We calculated the formation energy and maximum atomic spin moment of 15 crystals that contain copper with PBE, using GPAW, and list them in the table.

```
crystal,structure,formation energy (eV/atom),max. spin moment of an atom (μB)
MnCoCuPb,F-43m,0.35,3.4
CoCu,NiAs type,0.14,1.6
Fe2NiCuPt4,P4/mmm,-0.18,3.1
ZnCuO2,Ima2,-0.85,0.3
KCuBi2O6,R32,-0.82,0.0
Mn2In8CuAu,P422,0.00,3.3
NiCu3Pt2,P-3m1,-0.05,0.8
Co3CuTe4,P2/m,-0.04,0.7
Al7Co2Ni2Cu4,P3m1,-0.14,1.5
AlNi2Cu3,Pm,-0.05,0.4
CaCu3Ru4O12,Im-3,-1.05,0.7
Mn2CuBiTe4,Cm,-0.04,4.1
CoCu2Ag,P4/mmm,0.18,1.7
Co9Cu,Amm2,0.04,1.7
InCuF4,R-3m,-1.84,0.1
```

The formation energy and the maximum atomic spin moment largely go together: a higher formation energy usually comes with a larger maximum atomic spin moment. Co3CuTe4 and Fe2NiCuPt4 provide a counterexample. The formation energy of Co3CuTe4 is higher (-0.04 eV/atom against -0.18 eV/atom), but the maximum atomic spin moment of Co3CuTe4 is smaller (0.7 μB against 3.1 μB).

CoCu2Ag and Mn2CuBiTe4 also go against the tendency. With 0.18 eV/atom for CoCu2Ag and -0.04 eV/atom for Mn2CuBiTe4, CoCu2Ag has the higher formation energy, and yet its maximum atomic spin moment of 1.7 μB is smaller than that of Mn2CuBiTe4 at 4.1 μB. The mean maximum atomic spin moment is 3.6 μB for the 3 crystals that contain manganese and 1.1 μB for those that do not.